### Crystals that contain nitrogen and their calculated formation energy and density of states near the Fermi level

Using GPAW at the r2SCAN level, the formation energy and density of states near the Fermi level were computed for 14 crystals that contain nitrogen, and the table below reports them. The mean atomic mass is not a calculated result. It follows directly from the chemical formula.

```
crystal,structure,mean atomic mass (u),formation energy (eV/atom),DOS within 0.2 eV of the Fermi level (states/eV per atom)
ZrTaNb2N4,P-6m2,64.3,-1.4286,0.23
Hf3TiN4,Imm2,79.9,-1.8274,0.26
Ti3CN2,P-3m1,30.6,-1.6478,0.38
Hf2N,rutile,123.7,-1.3487,0.38
TaNbCN,P4/mmm,75.0,-0.8815,0.39
ZrNb2N3,P-3m1,53.2,-1.3979,0.41
WMo3N4,C2/m,66.0,-0.4326,0.42
TaW2N3,Cm,98.4,-0.5492,0.42
HfTi3N2,Amm2,58.4,-1.3973,0.45
TaWMo2N4,Pmm2,76.6,-0.5878,0.45
RuMo3N4,P-6m2,55.6,-0.1469,0.52
TaN,zinc blende,97.5,-0.8211,0.62
ZrHfTiRuN4,P2/m,59.3,-1.2896,0.65
RuWN,P4/nmm,99.6,-0.0708,0.69
```

The highest density of states near the Fermi level in this set belongs to RuWN (0.69 states/eV per atom), and the lowest density of states near the Fermi level belongs to ZrTaNb2N4 (0.23 states/eV per atom). As a broad tendency, the crystals with a higher formation energy are also the ones with a higher density of states near the Fermi level, though not in every case. The tendency does not hold for WMo3N4 and ZrHfTiRuN4. Here the crystal with the higher formation energy is WMo3N4 (-0.4326 eV/atom against -1.2896 eV/atom), but the density of states near the Fermi level of WMo3N4 (0.42 states/eV per atom) is lower than that of ZrHfTiRuN4 (0.65 states/eV per atom). For the 3 entries that contain ruthenium, the density of states near the Fermi level averages 0.62 states/eV per atom, compared with 0.40 states/eV per atom for all other entries.